Crystals of space group Pnma: shortest interatomic distance, density and volume per atom

The table lists shortest interatomic distance, density and volume per atom for 10 crystals of space group Pnma, calculated with PBEsol in the unnamed code. Mean atomic masses are listed for reference. They follow from the formula alone.

```
crystal  shortest distance (Å)  density (g/cm³)  volume per atom (Å³)  mean atomic mass (u)
SbSI                     2.498              5.4                  29.0                  93.6
BaF2                     2.580              5.6                  17.5                  58.4
ZrRuP                    2.386              8.3                  15.0                  74.4
TiSi                     2.391              4.3                  14.5                  38.0
WP                       2.456             12.5                  14.3                 107.4
RhSi                     2.409              8.1                  13.5                  65.5
Ru2Si                    2.434              9.9                  12.9                  76.7
MnNiGe                   2.293              8.3                  12.4                  62.1
Fe3B                     2.031              8.0                   9.2                  44.6
MnB                      1.797              6.8                   8.1                  32.9
```

There is a tendency for the shortest interatomic distance to be larger in crystals whose volume per atom is larger. ZrRuP and Ru2Si go against this. The volume per atom is 15.0 Å³ for ZrRuP and 12.9 Å³ for Ru2Si, while the shortest interatomic distance is 2.386 Å for ZrRuP and 2.434 Å for Ru2Si, so ZrRuP has the smaller shortest interatomic distance despite its larger volume per atom. The largest shortest interatomic distance in the table belongs to BaF2, at 2.580 Å. At the other end is MnB, with 1.797 Å.